**Longitudinal speed of sound and density for a set of crystals of space group I-42m that contain oxygen**

The table below lists the longitudinal speed of sound and density of 11 crystals of space group I-42m that contain oxygen, calculated with MACE-MPA-0 in MACE. The mean atomic mass follows from the formula of each crystal, so it is not a calculated result.

\begin{tabular}{lrrr}
\hline
crystal & longitudinal speed of sound (km/s) & mean atomic mass (u) & density (g/cm³) \\
\hline
MgBe3O4 & 10.1 & 14.42 & 2.92 \\
ZnBe3O4 & 8.9 & 19.55 & 3.97 \\
CaZn3O4 & 5.7 & 37.53 & 4.58 \\
Be3CdO4 & 7.6 & 25.43 & 4.67 \\
Ba6AlGaO10 & 4.0 & 60.04 & 5.57 \\
Ba6SiGeO10 & 4.6 & 60.26 & 5.60 \\
Zn3CdO4 & 5.3 & 46.57 & 5.76 \\
Zn2AgBO4 & 5.9 & 39.18 & 5.98 \\
Zr2GeSnO8 & 6.9 & 41.81 & 6.16 \\
Be3HgO4 & 6.1 & 36.45 & 6.55 \\
Pd4Se3O & 3.6 & 84.82 & 7.39 \\
\hline
\end{tabular}

The highest longitudinal speed of sound in the table belongs to MgBe3O4 and the lowest longitudinal speed of sound to Pd4Se3O. In most cases, the crystals whose longitudinal speed of sound is higher are those whose mean atomic mass is lower. Not every pair fits. Take Zr2GeSnO8 (longitudinal speed of sound 6.9 km/s, mean atomic mass 41.81 u) and CaZn3O4 (longitudinal speed of sound 5.7 km/s, mean atomic mass 37.53 u): Zr2GeSnO8 has the higher longitudinal speed of sound, yet its mean atomic mass is higher.